The table below collects the density of states near the Fermi level and substitution energy of 8 point defects in crystals that contain zirconium, all of them calculated with PBEsol in Quantum ESPRESSO.

```
crystal    crystal structure                      defect  DOS within 0.4 eV of the Fermi level (states/eV per atom)  substitution energy (eV)
ZrTiCN                  P4mm   B-doped, cell of 32 atoms                                                      0.245                       0.8
ZrRuAs                 P-62m  Nb-doped, cell of 27 atoms                                                      0.530                       1.2
Zr4Pd2O                Fd-3m   C-doped, cell of 28 atoms                                                      0.923                       3.3
ZrN                rock salt  Hf-doped, cell of 32 atoms                                                      0.309                       0.0
Zr3CN                    R3c  Se-doped, cell of 30 atoms                                                      0.594                       2.4
ZrTiMoSi6                 P2  Na-doped, cell of 36 atoms                                                      0.343                       4.2
ZrCo2            cubic Laves  Ir-doped, cell of 24 atoms                                                      1.226                      -0.8
ZrHf2CN2                P3m1   S-doped, cell of 24 atoms                                                      0.283                       0.4
```

If one sets the density of states near the Fermi level against the substitution energy, no consistent pattern emerges for these crystals. Among these crystals the substitution energy is highest for Na-doped ZrTiMoSi6, at 4.2 eV, and lowest for Ir-doped ZrCo2, at -0.8 eV. The defects considered here are neutral, and their energies refer to atoms exchanged with the pure elements.